Computed electron–phonon coupling constant and density of crystals that contain carbon

The table below holds calculated values of electron–phonon coupling constant and density for 10 crystals that contain carbon. All of them come from PBEsol runs in the unnamed code.

| crystal | electron–phonon coupling λ | density (g/cm³) |
|---|---|---|
| ZrTi2C (Cmmm) | 0.400 | 5.4 |
| Hf4C3N (Pm-3m) | 0.326 | 13.2 |
| Zr4C3N (Pm-3m) | 0.359 | 6.9 |
| Ti3CN2 (P-3m1) | 0.547 | 5.4 |
| TaNb2CN2 (Amm2) | 0.286 | 10.4 |
| Zr3CN2 (P-3m1) | 0.590 | 7.2 |
| Hf3CN2 (P-3m1) | 0.573 | 13.6 |
| Ti4C3N (Pm-3m) | 0.357 | 5.2 |
| TiMo3CN3 (P3m1) | 0.718 | 8.2 |
| Nb2VCN2 (Amm2) | 0.282 | 7.6 |

Knowing the density tells us little about the electron–phonon coupling constant here. The electron–phonon coupling constant ranges from 0.282 for Nb2VCN2 to 0.718 for TiMo3CN3. Along Ti4C3N 0.357, Zr4C3N 0.359, Hf4C3N 0.326, where only one element moves down its group, the electron–phonon coupling constant goes up and down.